Crystals of three elements: calculated Poisson's ratio and shear modulus

For 7 crystals of three elements, Poisson's ratio and shear modulus were computed using PET-MAD-S 1.6 in UPET, and the results are collected below.

| crystal | structure | Poisson's ratio | shear modulus (GPa) |
|---|---|---|---|
| Ca2ZnAg | Amm2 | 0.31 | 16 |
| LiGaF4 | P-43m | 0.31 | 22 |
| Mg6SbAs3 | Cm | 0.29 | 23 |
| ZnGeN2 | R3m | 0.27 | 88 |
| SiGe6Sn5 | P31m | 0.25 | 32 |
| ZrTi3Si4 | P2_1/m | 0.22 | 93 |
| TaV3B4 | Cm | 0.16 | 215 |

A higher Poisson's ratio tends to come with a lower shear modulus in this set. Not every pair fits. ZnGeN2 has 0.27 for the Poisson's ratio and SiGe6Sn5 has 0.25, but the shear modulus of ZnGeN2 (88 GPa) is higher than that of SiGe6Sn5 (32 GPa).